We calculated the formation energy and volume per atom of 18 crystals of space group Pmm2 with LDA, using the unnamed code. The results are collected in the table.

```
crystal	formation energy (eV/atom)	volume per atom (Å³)
VSnPbC	0.67	20.56
TiSnPbC	0.41	20.94
SiGeSn2	0.11	26.91
Ru2AsSe	0.08	15.85
NiCu7Ag2Pt2	-0.01	12.39
Fe2CoNi5Pt4	-0.09	11.93
Ga3InSbP3	-0.24	22.66
AlGa3SbAs3	-0.27	23.48
Ru2PS	-0.27	13.90
AlGa3SbP3	-0.31	21.57
Ti2TaNi6Pt3	-0.56	12.45
Ti2TaPt3Rh6	-0.76	13.92
HfW2SnS8	-0.79	19.11
Cs2CdPbBr6	-1.50	34.88
TiSnSeO2	-1.79	16.28
TiSnSO2	-1.95	14.74
MgSnO2	-2.00	16.05
Zr2SnPbO6	-2.74	13.92
```

For this set of crystals, the formation energy and the volume per atom appear to vary independently of each other. Of the crystals in the table, VSnPbC has the highest formation energy (0.67 eV/atom) and Zr2SnPbO6 the lowest (-2.74 eV/atom). If we separate the 4 crystals that contain oxygen from the rest, their mean formation energy is -2.12 eV/atom, against -0.25 eV/atom for the rest.